## Log entry, sheets that contain sulfur: layer spacing, energy above the bulk and mean nearest-neighbour distance

What follows are 13 sheets that contain sulfur with their layer spacing, energy above the bulk and mean nearest-neighbour distance. Every value comes from our own SevenNet-0+D3(BJ) calculations in SevenNet.

```
crystal         form  layer spacing (Å)  energy above the bulk (J/m²)  mean nearest-neighbour distance (Å)
WMoS4       3 layers               5.95                         0.536                                2.406
Ga2SeS      2 layers               7.83                         0.309                                2.407
ZrSnS4      2 layers               5.69                         0.353                                2.573
GaTlSeS     3 layers               7.83                         0.432                                2.528
WSeS        4 layers               6.29                         0.519                                2.441
WS2         2 layers               6.01                         0.523                                2.410
SnS2        3 layers               5.84                         0.289                                2.580
GaS         4 layers               7.69                         0.302                                2.340
PtSnS4      2 layers               5.10                         0.472                                2.427
Sn2SeS3     2 layers               5.91                         0.303                                2.599
MoS2        2 layers               5.86                         0.502                                2.403
Ga2In2SeS3  2 layers               8.08                         0.296                                2.405
BiSbS3      3 layers               9.08                         0.384                                2.647
```

The largest layer spacing belongs to BiSbS3, with 9.08 Å, and the smallest layer spacing to PtSnS4, with 5.10 Å. Plotting the layer spacing against the energy above the bulk for this set gives no clear pattern. The 4 crystals that contain gallium have a mean layer spacing of 7.86 Å. The others average 6.19 Å.